## Crystals that contain gallium, calculated mean nearest-neighbour distance, density and band gap

The table below lists the mean nearest-neighbour distance, density and band gap of 8 crystals that contain gallium, calculated with HSE06 in VASP. The mean atomic mass needed no calculation beyond the formula.

| crystal | structure | mean atomic mass (u) | mean nearest-neighbour distance (Å) | density (g/cm³) | band gap (eV) |
|---|---|---|---|---|---|
| GaBN2 | R3m | 27 | 1.6463 | 5.3 | 4.15 |
| Li2GaRh | F-43m | 47 | 2.5739 | 5.9 | 0.00 |
| Al3GaAg4S8 | C2 | 52 | 2.3390 | 4.1 | 2.92 |
| GaInCu2S4 | I-42m | 55 | 2.3331 | 4.5 | 1.47 |
| AlGaTeS2 | Cc | 58 | 2.3399 | 3.7 | 2.97 |
| Al4GaSb2As3 | I-4m2 | 65 | 2.5267 | 4.2 | 1.41 |
| AlGa3Ag4Se8 | C2 | 81 | 2.4759 | 5.4 | 1.62 |
| Ga6Cu2As3PTe4 | Fmm2 | 82 | 2.4851 | 5.5 | 0.98 |

GaBN2 came out with the largest band gap, 4.15 eV, while Li2GaRh had the smallest band gap, 0.00 eV. Crystals with a larger band gap mostly had a smaller mean nearest-neighbour distance, though not in every case. AlGaTeS2 and GaInCu2S4 went against the tendency. The band gap was larger for AlGaTeS2 (2.97 eV) than for GaInCu2S4 (1.47 eV), while the mean nearest-neighbour distance of AlGaTeS2 (2.3399 Å) was larger than that of GaInCu2S4 (2.3331 Å).